## Calculated surface energy and mean nearest-neighbour distance for films that contain aluminium

The table below lists surface energy and mean nearest-neighbour distance for 13 films that contain aluminium, calculated with PET-OMat-S in UPET.

| crystal | crystal structure | film | surface energy (J/m²) | mean nearest-neighbour distance (Å) |
|---|---|---|---|---|
| TaAl2Pt(010) | Pmc2_1 | 11.3 Å | 2.10 | 2.66 |
| AlRu(001) | P2_13 | 4.8 Å | 1.81 | 2.49 |
| ScAlN2(11-20) | R3m | 8.1 Å | 1.40 | 1.92 |
| AlNi(10-10) | R-3m | 7.0 Å | 1.35 | 2.38 |
| Al2Ni3Sb2(010) | Cm | 3.9 Å | 1.10 | 2.44 |
| MgAl2AgAu2(10-10) | P-3m1 | 11.6 Å | 1.02 | 2.66 |
| EuAl2Si2(11-20) | P-3m1 | 6.3 Å | 0.89 | 2.59 |
| Al3AsP2(11-20) | P3m1 | 3.9 Å | 0.65 | 2.33 |
| Al2CuAsSe2(100) | I-4m2 | 5.9 Å | 0.56 | 2.41 |
| Al3GaSb4(11-20) | R3m | 4.4 Å | 0.44 | 2.64 |
| AlIn2As3(11-20) | P3m1 | 4.2 Å | 0.41 | 2.53 |
| AlCuTe2(110) | I-42d | 8.6 Å | 0.33 | 2.57 |
| AlInSbP(11-20) | P3m1 | 4.3 Å | 0.27 | 2.46 |

The highest surface energy in the table belongs to TaAl2Pt(010) at 2.10 J/m², the lowest to AlInSbP(11-20) at 0.27 J/m². Surface energy does not follow mean nearest-neighbour distance in any clear way across this table. For Al2Ni3Sb2(010) and AlInSbP(11-20), mean nearest-neighbour distance is nearly equal at 2.44 Å and 2.46 Å, while surface energy differs clearly, 1.10 J/m² against 0.27 J/m². Of the crystals, 3 contain arsenic. Their surface energy averages 0.54 J/m², against 1.07 J/m² for the remainder.